Crystals that contain cadmium: transverse speed of sound and mean nearest-neighbour distance

All 12 crystals that contain cadmium in the table were run with MACE-MPA-0 in MACE 0.3.16, and the columns give transverse speed of sound and mean nearest-neighbour distance.

```
crystal             transverse speed of sound (km/s)  mean nearest-neighbour distance (Å)
Mg2Zn3CdO6 (Cm)                                 2.68                               2.0064
Al4CdCo (Pmma)                                  2.60                               2.4693
Cd4SiSnO8 (P2/m)                                2.55                               2.0589
Nb6InCd (Pm-3)                                  2.50                               2.7221
MgZnCdO3 (Imm2)                                 2.49                               2.0401
Mg5CdSe4S2 (Cm)                                 2.28                               2.5249
MgCd3Cu8 (P-4m2)                                2.09                               2.6343
CaZnCd2O4 (P-42m)                               2.01                               2.1071
In4CdAs4Se (R3m)                                1.88                               2.6677
CdHg2S3 (Imm2)                                  1.55                               2.5843
SrCaCd4Sb4 (C2/m)                               1.52                               2.9881
LiCd3 (Cu3Au type)                              1.49                               3.0791
```

The highest transverse speed of sound in the table belongs to Mg2Zn3CdO6 at 2.68 km/s, and the lowest to LiCd3 at 1.49 km/s. In general, a larger mean nearest-neighbour distance goes with a lower transverse speed of sound in this table. Not every crystal follows the trend. For Nb6InCd the mean nearest-neighbour distance is 2.7221 Å, larger than the 2.1071 Å of CaZnCd2O4, and still its transverse speed of sound (2.50 km/s) is higher than that of CaZnCd2O4 (2.01 km/s). There is also a mismatch between Al4CdCo and MgZnCdO3. With 2.4693 Å, Al4CdCo has a larger mean nearest-neighbour distance than MgZnCdO3 at 2.0401 Å, and still the transverse speed of sound of Al4CdCo, 2.60 km/s, is higher than the 2.49 km/s found for MgZnCdO3. Mean transverse speed of sound: 2.43 km/s for the 4 crystals that contain oxygen, 1.99 km/s for all the others.